### Calculated density and volume per atom for crystals of three elements

The table below covers 12 crystals of three elements. Its columns give the density and volume per atom. None of these values was measured. They come from PET-MAD-S 1.6 calculations in UPET 0.3.1. Mean atomic mass comes straight from the chemical formula, not from the calculations.

```
crystal                    density (g/cm³)  mean atomic mass (u)  volume per atom (Å³)
Ti7NbC4 (R3m)                         4.92                  39.7                13.376
Ti2MoN3 (I4/mmm)                      6.68                  39.0                 9.685
AgGaS2 (R3m)                          5.28                  60.4                19.008
MgZn2Se3 (P3m1)                       4.54                  65.3                23.890
La2Ti2O7 (Fd-3m)                      5.70                  44.1                12.864
Ca2SeS (R-3m)                         3.21                  47.8                24.687
RbSrCl3 (P4/mbm)                      2.72                  55.9                34.137
GaIn3S4 (I-42m)                       4.57                  67.8                24.621
Ca2AsI (R-3m)                         3.77                  70.5                31.086
Al2AsP (Cm)                           3.06                  40.0                21.689
CaPbO3 (cubic perovskite)             6.63                  59.1                14.790
NaHgH3 (cubic perovskite)             6.08                  45.3                12.369
```

- The largest volume per atom belongs to RbSrCl3 (34.137 Å³). The smallest volume per atom belongs to Ti2MoN3 (9.685 Å³).
- The volume per atom and the density mostly move in opposite directions here. Where the volume per atom is larger, the density is usually lower.
- Compare GaIn3S4 with Al2AsP. The volume per atom is 24.621 Å³ for GaIn3S4 and 21.689 Å³ for Al2AsP. By the tendency, you would expect the opposite of what we find: the density of GaIn3S4 is higher, 4.57 g/cm³ against 3.06 g/cm³.
- The crystal GaIn3S4 has the larger volume per atom, yet it is the denser of the two. The reason is atomic mass. Its atoms weigh 67.8 u on average, against 40.0 u for Al2AsP. Density is mean atomic mass over volume per atom, so the heavier atoms more than make up for the extra room.
- The mean volume per atom is 11.975 Å³ for the 3 crystals that contain titanium. It is 22.920 Å³ for all the others.